### Work function and density of states near the Fermi level of films with (100) faces

In the table, 13 films with (100) faces are given with their work function and density of states near the Fermi level, which were obtained from LDA calculations in VASP. The calculations were done on structures that had previously been relaxed with PBEsol.

| crystal | crystal structure | film | work function (eV) | DOS within 0.2 eV of the Fermi level (states/eV per atom) |
|---|---|---|---|---|
| IrWO4(100) | P-42_1m | 6.9 Å | 5.549 | 0.37 |
| NiPtW(100) | Imm2 | 6.8 Å | 5.150 | 0.86 |
| WSiGe(100) | I4mm | 8.1 Å | 5.094 | 0.55 |
| NiSi(100) | Pnma | 5.1 Å | 5.093 | 0.75 |
| CoAuSi2(100) | Pmn2_1 | 7.0 Å | 5.021 | 0.45 |
| Fe2TeSe(100) | Pmmn | 7.8 Å | 4.722 | 1.07 |
| TiNiSi2(100) | Pmn2_1 | 7.6 Å | 4.527 | 0.47 |
| YCu2Ge2(100) | I4/mmm | 8.0 Å | 4.434 | 0.51 |
| HfTi2Nb3C6(100) | C2/m | 6.6 Å | 4.125 | 0.25 |
| Hf2In5(100) | – | 10 Å, In at the surface | 4.036 | 0.76 |
| KMnCoAs2(100) | I-4m2 | 7.6 Å | 3.977 | 0.47 |
| LuC2(100) | I4/mmm | 8.8 Å | 3.774 | 0.31 |
| Th3LaNi4(100) | – | 14 Å, La at the surface | 2.556 | 1.05 |

The highest density of states near the Fermi level in the table is found for Fe2TeSe(100) (1.07 states/eV per atom), the lowest for HfTi2Nb3C6(100) (0.25 states/eV per atom). No clear relation between density of states near the Fermi level and work function is seen in this table.